Table of lattice parameter a, density, effective electron mass and minimum direct gap for crystals of space group I-4

We calculated the lattice parameter a, density, effective electron mass and minimum direct gap of 8 crystals of space group I-4 with PBE+D3, using CP2K. The results are listed below.

| crystal | a (Å) | density (g/cm³) | electron mass (mₑ) | minimum direct gap (eV) |
|---|---|---|---|---|
| LiIn2AgTe4 | 6.44 | 5.36 | 0.09 | 0.78 |
| AlInCu2Te4 | 6.14 | 5.59 | 0.05 | 0.44 |
| BPO4 | 4.35 | 2.77 | 0.58 | 7.59 |
| Al2CuAgS4 | 5.47 | 3.77 | 0.21 | 1.67 |
| LiIn2AgSe4 | 6.02 | 5.10 | 0.11 | 0.78 |
| GaPO4 | 4.86 | 3.10 | 0.56 | 4.89 |
| AlPO4 | 4.91 | 2.27 | 0.54 | 5.84 |
| ZnIn2S4 | 5.47 | 4.22 | 0.18 | 1.52 |

There is a tendency for the density to be lower when the minimum direct gap is larger. The tendency does not hold for BPO4 and AlPO4. Although BPO4 has a larger minimum direct gap (7.59 eV against 5.84 eV), its density of 2.77 g/cm³ is higher than the 2.27 g/cm³ of AlPO4. The 3 crystals that contain oxygen have a mean minimum direct gap of 6.11 eV, the others a mean of 1.04 eV.